Calculated ionisation energy, band gap and electron affinity of single layers

I used GPAW with PW91 to calculate the ionisation energy, band gap and electron affinity of 12 single layers, and the table lists the results. The structures used here had previously been relaxed with PBEsol.

```
crystal	ionisation energy (eV)	band gap (eV)	electron affinity (eV)
Hf4TeSe3S4	5.37	0.37	4.992
GeSnBi4Se8	5.42	0.46	4.956
SnO	5.51	3.07	2.444
GeSnBi4S8	5.87	0.61	5.256
BiSb3S6	5.92	0.73	5.188
AgBiCl4	6.05	1.52	4.530
Mg2Cd2I5Cl3	6.13	2.16	3.969
MgCdI4	6.30	2.35	3.955
InS	6.46	1.93	4.531
CaMg2I6	6.46	3.68	2.789
PbSO4	6.81	3.75	3.063
CaMg2Cl6	8.27	5.59	2.675
```

At 5.59 eV, the band gap of CaMg2Cl6 is the largest in the set. The smallest band gap belongs to Hf4TeSe3S4, with 0.37 eV. Where one crystal has a larger electron affinity than another, its band gap is in most cases smaller. The tendency does not hold for GeSnBi4S8 and Hf4TeSe3S4. The electron affinity is 5.256 eV for GeSnBi4S8 and 4.992 eV for Hf4TeSe3S4, so it is larger for GeSnBi4S8, whereas the band gap of GeSnBi4S8 (0.61 eV) is larger than that of Hf4TeSe3S4 (0.37 eV).